Results for films with (001) faces: maximum atomic spin moment and density of states near the Fermi level

For 11 films with (001) faces, the maximum atomic spin moment and density of states near the Fermi level were calculated with PBEsol in VASP. The results are given below.

| crystal | crystal structure | film | max. spin moment of an atom (μB) | DOS within 0.2 eV of the Fermi level (states/eV per atom) |
|---|---|---|---|---|
| Ni2Pt(001) | P2/m | 6.3 Å | 0.9 | 1.717 |
| CoRh2Ru(001) | – | 8 Å, Ru at the surface | 1.3 | 1.537 |
| CoIr(001) | C2/m | 4.3 Å | 1.7 | 1.431 |
| CoRh(001) | C2/m | 11.8 Å | 1.9 | 1.419 |
| Co(001) | Fd-3m | 7.5 Å | 1.8 | 1.214 |
| CoPt(001) | C2/m | 13.3 Å | 2.0 | 1.179 |
| NiCu(001) | C2/m | 12.7 Å | 0.3 | 1.172 |
| Mn2Fe3(001) | C2/m | 13.3 Å | 3.4 | 1.161 |
| Cd3Fe2O5(001) | – | 12 Å, Fe at the surface | 3.6 | 0.822 |
| MnSi(001) | P2_13 | 9.0 Å | 2.7 | 0.571 |
| MnSe(001) | rock salt | 7.9 Å | 4.2 | 0.396 |

Ni2Pt(001) shows the highest density of states near the Fermi level in the table (1.717 states/eV per atom). The lowest density of states near the Fermi level belongs to MnSe(001) (0.396 states/eV per atom). Crystals with a higher density of states near the Fermi level tend to have a smaller maximum atomic spin moment, though not without exception.

One exception is CoIr(001) compared with NiCu(001). Its density of states near the Fermi level of 1.431 states/eV per atom exceeds the 1.172 states/eV per atom of NiCu(001), while its maximum atomic spin moment of 1.7 μB is larger than the 0.3 μB of NiCu(001). A mean density of states near the Fermi level of 0.709 states/eV per atom is found for the 3 crystals that contain manganese. The other crystals average 1.311 states/eV per atom.